**Summary of effective electron mass and band gap for crystals that contain germanium**

Calculations with PBE in CP2K gave the effective electron mass and band gap listed here for 15 crystals that contain germanium. Before these calculations, the crystal structures were relaxed with r2SCAN.

<table>
<tr><th>crystal</th><th>structure</th><th>electron mass (mₑ)</th><th>band gap (eV)</th></tr>
<tr><td>Si6GeSnO16</td><td>C2</td><td>0.875</td><td>4.16</td></tr>
<tr><td>SiGeO4</td><td>Fmmm</td><td>0.526</td><td>4.09</td></tr>
<tr><td>Sr2MgGe2O7</td><td>P-42_1m</td><td>0.404</td><td>3.73</td></tr>
<tr><td>Mg2SiGeO6</td><td>Cc</td><td>0.444</td><td>3.72</td></tr>
<tr><td>Ge2SnO6</td><td>C222</td><td>0.384</td><td>2.68</td></tr>
<tr><td>ZrSiGe2O6</td><td>Amm2</td><td>0.483</td><td>2.67</td></tr>
<tr><td>Hf2SiGeO8</td><td>Imm2</td><td>0.422</td><td>2.54</td></tr>
<tr><td>MgGeSnO5</td><td>Amm2</td><td>0.283</td><td>2.03</td></tr>
<tr><td>Zn4SiGeO8</td><td>P3m1</td><td>0.290</td><td>1.95</td></tr>
<tr><td>ZrSiGe2O8</td><td>Pm</td><td>0.469</td><td>1.47</td></tr>
<tr><td>HfSiGe2Sn4O16</td><td>Fmmm</td><td>0.231</td><td>1.28</td></tr>
<tr><td>Zr2SiGeO8</td><td>Pmmm</td><td>0.375</td><td>1.25</td></tr>
<tr><td>ZrGeO4</td><td>Pmmn</td><td>0.279</td><td>1.12</td></tr>
<tr><td>GeSn2N4</td><td>P2_1/m</td><td>0.144</td><td>0.73</td></tr>
<tr><td>GeSn5N8</td><td>Pm</td><td>0.124</td><td>0.45</td></tr>
</table>

The smallest effective electron mass in the table belonged to GeSn5N8 (0.124 mₑ), the largest to Si6GeSnO16 (0.875 mₑ). A larger band gap tended to go with a larger effective electron mass. This did not hold for Ge2SnO6 and ZrSiGe2O8. Ge2SnO6 had a larger band gap (2.68 eV, against 1.47 eV for ZrSiGe2O8), and yet its effective electron mass was smaller: 0.384 mₑ against 0.469 mₑ.